### Calculated band gaps for crystals of space group P3m1

For 12 crystals of space group P3m1, the table gives the band gaps as calculated with HSE06. The calculations were run in VASP. The structures used here come from an earlier relaxation with LDA, not with the method used for these values. The mean atomic mass in the table is not a result of the calculations. It follows directly from the formula.

```
crystal     band gap (eV)  mean atomic mass (u)
Cd2TeSe             1.230                 107.8
Al3Sb3As5P          0.000                  71.0
MgZnSe2             2.944                  61.9
LaYO3               5.635                  55.2
GaInN2              1.561                  53.1
NaBSe2              0.275                  47.9
MgZn3Cd2O6          1.647                  45.1
LaAlO3              4.058                  42.8
Sc2InN3             2.886                  41.1
GaAlP2              2.260                  39.7
AlGaPN              0.266                  35.4
YScAlN3             1.263                  33.8
```

Knowing the band gap of one of these crystals doesn't tell you much about its mean atomic mass. On average, the band gap is 3.780 eV for the 3 crystals that contain oxygen and 1.409 eV for the remaining ones.